For 19 crystals of two elements, the volume per atom and density were calculated with GFN1-xTB in tblite and are given in the table. The mean atomic mass is not a result of the calculations but follows from the formula.

```
crystal,structure,mean atomic mass (u),volume per atom (Å³),density (g/cm³)
AgI,zinc blende,117.39,35.97,5.420
SiSn,C2/m,73.40,27.40,4.448
Ge2Sn,Imma,87.99,26.68,5.476
Ge3Sn,Pmn2_1,84.15,26.04,5.367
Si5Sn3,Cm,62.07,25.45,4.049
Si3Sn,R3,50.74,23.93,3.522
SiGe2,P-6m2,57.78,23.54,4.076
AlAs,P4_2/mnm,50.95,22.95,3.687
Si5Ge3,C2/c,44.79,22.87,3.253
BeTe,zinc blende,68.31,21.42,5.296
ZrS2,P4_2/nmc,51.78,20.96,4.103
Si3Sn,C2,50.74,20.48,4.114
PtRu9,P-6m2,110.47,14.56,12.602
NiRu11,Pmm2,97.54,13.96,11.606
GeC,Pnnm,42.32,12.75,5.510
Ge5C7,Cm,37.27,11.46,5.402
TiO,Pm-3m,31.93,11.04,4.803
V2N,rutile,38.63,10.46,6.133
SiC3,Cc,16.03,7.71,3.453
```

Most crystals with a larger volume per atom also show a higher mean atomic mass. Compared with NiRu11, Si3Sn (R3) goes against the tendency. Its volume per atom is larger (23.93 Å³ against 13.96 Å³), but its mean atomic mass is lower (50.74 u against 97.54 u). Another exception concerns Si5Sn3 and PtRu9. The volume per atom of Si5Sn3 is larger (25.45 Å³ against 14.56 Å³), but its mean atomic mass is lower (62.07 u against 110.47 u for PtRu9). The volume per atom ranges from 7.71 Å³ for SiC3 to 35.97 Å³ for AgI.